Lattice parameter a, effective electron mass, lattice parameter b and band gap computed for a set of crystals of space group Pna2_1 that contain oxygen

The values of lattice parameter a, effective electron mass, lattice parameter b and band gap shown here for 6 crystals of space group Pna2_1 that contain oxygen were obtained from calculations with PBEsol, run in VASP. With PBEsol, calculated band gaps tend to be smaller than measured values.

| crystal | a (Å) | electron mass (mₑ) | b (Å) | band gap (eV) |
|---|---|---|---|---|
| LiGaO2 | 5.4008 | 0.40 | 6.37 | 3.258 |
| LiNbO3 | 5.3805 | 0.79 | 5.14 | 3.108 |
| NbPO4 | 5.3964 | 0.87 | 4.93 | 2.226 |
| SiO2 | 5.1034 | 0.55 | 7.07 | 5.667 |
| LiAlO2 | 5.2741 | 0.46 | 6.28 | 4.927 |
| AlCuO2 | 5.2098 | 0.62 | 6.33 | 0.593 |

In lattice parameter b, the table spans from NbPO4, at 4.93 Å, up to SiO2, at 7.07 Å. As a rule, though not without exceptions, the lattice parameter b is smaller for crystals whose effective electron mass is larger. The comparison of SiO2 with LiGaO2 runs against the tendency: the effective electron mass of SiO2 is larger (0.55 mₑ against 0.40 mₑ), whereas its lattice parameter b is larger (7.07 Å against 6.37 Å).